This exercise uses 8 crystals of space group P-4m2 that contain oxygen. Their density and minimum optical phonon frequency come from calculations with PET-OMat-S in UPET.

```
crystal        density (g/cm³)  min. optical phonon at Γ (cm⁻¹)
ZrV3O8                     4.2                           -278.4
YTaO4                      7.9                           -160.5
ScNbO4                     5.1                           -130.4
Hf4W2SiGeO16               8.1                            -89.8
Hf2TiNbO8                  7.9                            -87.8
TiTaO4                     7.8                            -63.2
Hf4TiWSi2O16               7.3                             30.4
Hf4Ti2SiGeO16              6.8                             71.0
```

Hf4W2SiGeO16 has the highest density in the table, 8.1 g/cm³. The lowest density belongs to ZrV3O8, with 4.2 g/cm³. There is no clear connection between the minimum optical phonon frequency and the density in these data. On average, the density is 7.5 g/cm³ for the crystals that contain hafnium, of which there are 4. It is 6.2 g/cm³ for the rest.

A minus sign in the frequency column marks an imaginary frequency. The table contains at least one such entry. This tells us that the structure is not stable in this form.